The table below lists the volume per atom and density of 6 crystals that contain lead, all calculated with PBE+D4 in the unnamed plane-wave code.

```
crystal         structure  volume per atom (Å³)  density (g/cm³)
CsPbCl3  cubic perovskite                  36.5             4.06
PbHNO4                 P1                  14.0             4.85
PbS2                  R3m                  22.9             6.56
PbS                    P1                  26.2             7.58
PbSe                 Cmcm                  28.1             8.47
Pd3PbC              Pm-3m                  15.3            11.69
```

In this table the density and the volume per atom show no clear relation to each other. Recall that density equals mean atomic mass over volume per atom. Taking the mass in u and the volume in Å³, we multiply by 1.6605 to obtain g/cm³. The volume per atom is largest for CsPbCl3, at 36.5 Å³, and smallest for PbHNO4, at 14.0 Å³.